Below are calculated values of density and band gap for 15 crystals that contain sulfur. The calculations used r2SCAN in GPAW.

\begin{tabular}{lrrr}
\hline
crystal & structure & density (g/cm³) & band gap (eV) \\
\hline
Li8Se3S & Pm-3m & 2.577 & 3.48 \\
SrAl2B2S7 & R32 & 1.999 & 2.83 \\
KS3Br & R3m & 2.210 & 1.77 \\
Zn2TeS & P-4m2 & 5.097 & 1.45 \\
VCu3SeS3 & R3m & 4.288 & 1.11 \\
ZrS2 & I4\_1/amd & 3.582 & 0.64 \\
Ni4Sb3S5 & R3 & 6.245 & 0.00 \\
Ag2HgSnTe2S2 & Fmm2 & 6.082 & 0.00 \\
Sn6Te2Se3S & C2/m & 6.034 & 0.00 \\
ZrS & NiAs type & 5.790 & 0.00 \\
CdZnS2 & P4/mmm & 5.450 & 0.00 \\
SiS2 & Fd-3m & 1.345 & 0.00 \\
MgPbSeS & P4/mmm & 5.891 & 0.00 \\
Y2PTe2S & P-3m1 & 5.575 & 0.00 \\
NbSnS2 & P6\_3/mmc & 5.452 & 0.00 \\
\hline
\end{tabular}

Where the density is higher, the band gap is mostly smaller. Zn2TeS and SiS2 do not fit the tendency. The density is 5.097 g/cm³ for Zn2TeS and 1.345 g/cm³ for SiS2. The band gap is 1.45 eV for Zn2TeS and 0.00 eV for SiS2, so the band gap of Zn2TeS is larger. The density is highest for Ni4Sb3S5, with 6.245 g/cm³. It is lowest for SiS2, with 1.345 g/cm³.